# Table of mean nearest-neighbour distance and maximum zone-centre phonon frequency without LO shift for crystals that contain arsenic

The table below holds mean nearest-neighbour distance and maximum zone-centre phonon frequency without LO shift for 16 crystals that contain arsenic. All values were calculated with PBEsol using VASP 6.6.1. These calculations do not show whether all of these crystals can be made. Some exist only on paper.

| crystal | structure | mean nearest-neighbour distance (Å) | max. phonon at Γ, no LO shift (cm⁻¹) |
|---|---|---|---|
| K4HgAs2 | R-3m | 2.980 | 229.15 |
| Ga4BiAs3 | P-43m | 2.507 | 240.72 |
| NiAs3 | Im-3 | 2.364 | 273.68 |
| Cu2AsBr | P3m1 | 2.321 | 286.82 |
| In7Sb2As4P | R3m | 2.643 | 295.13 |
| In5SbAs3P | R3m | 2.628 | 295.71 |
| NaMg4As2P | P4/mmm | 2.739 | 321.52 |
| In4AsP3 | I-42m | 2.557 | 325.04 |
| GaIn4As2P3 | R3m | 2.522 | 326.48 |
| AgAsS | Pnma | 2.324 | 381.14 |
| AlIn2AsP2 | Imm2 | 2.441 | 416.77 |
| Al5As2P3 | R3m | 2.386 | 452.27 |
| GaB2SbAs2 | I-4m2 | 2.213 | 619.44 |
| B2AsP | P-4m2 | 1.995 | 756.14 |
| AlAsN2 | P3m1 | 1.916 | 846.23 |
| ScAsO4 | I-4 | 1.740 | 950.72 |

Range of mean nearest-neighbour distance: from 1.740 Å for ScAsO4 to 2.980 Å for K4HgAs2. Where the mean nearest-neighbour distance is larger, the maximum zone-centre phonon frequency without LO shift is mostly lower. Counterexample: mean nearest-neighbour distance of NaMg4As2P is larger than that of Ga4BiAs3 (2.739 Å, 2.507 Å), yet the maximum zone-centre phonon frequency without LO shift of NaMg4As2P is higher (321.52 cm⁻¹, 240.72 cm⁻¹).